The table lists 18 crystals of space group C2/m. For each crystal it gives the formation energy and mean nearest-neighbour distance. All values were calculated with r2SCAN in VASP 6.6.1.

```
crystal        formation energy (eV/atom)  mean nearest-neighbour distance (Å)
Na2Ag7P3                           0.0324                               2.4452
RhRu2                              0.0018                               2.6338
GeSnBi2Sb2Te8                     -0.0053                               2.9919
Al2GaTe3                          -0.2526                               2.8509
TiNbRe2                           -0.3110                               2.6959
Sn4TeSeS2                         -0.3467                               2.9187
ZnCd5Te6                          -0.3733                               2.8307
Ti2NbAl9                          -0.4537                               2.6936
In4TeS3                           -0.6031                               2.5784
SnPb5S6                           -0.6269                               2.9493
Ta2NbC3                           -0.7250                               2.2230
YAlGa2N4                          -0.8575                               2.0654
Cs2AgAuO2                         -0.9106                               2.3537
Ti6C5                             -1.0407                               2.0861
Mg2ZnCdSe2S2                      -1.0751                               2.6079
ZrHfW2S8                          -1.1233                               2.4510
Ti3Al2N5                          -1.6809                               2.0418
HfTi2MoO8                         -3.1375                               1.9781
```

The formation energy mostly grows with the mean nearest-neighbour distance. A few crystals may break this pattern. Compare SnPb5S6 with Na2Ag7P3. The mean nearest-neighbour distance is larger for SnPb5S6, at 2.9493 Å against 2.4452 Å. The formation energy of SnPb5S6, -0.6269 eV/atom, is nevertheless lower than that of Na2Ag7P3, 0.0324 eV/atom. Consider the 5 crystals that contain titanium. On average their formation energy is -1.3248 eV/atom. The other crystals average -0.5281 eV/atom.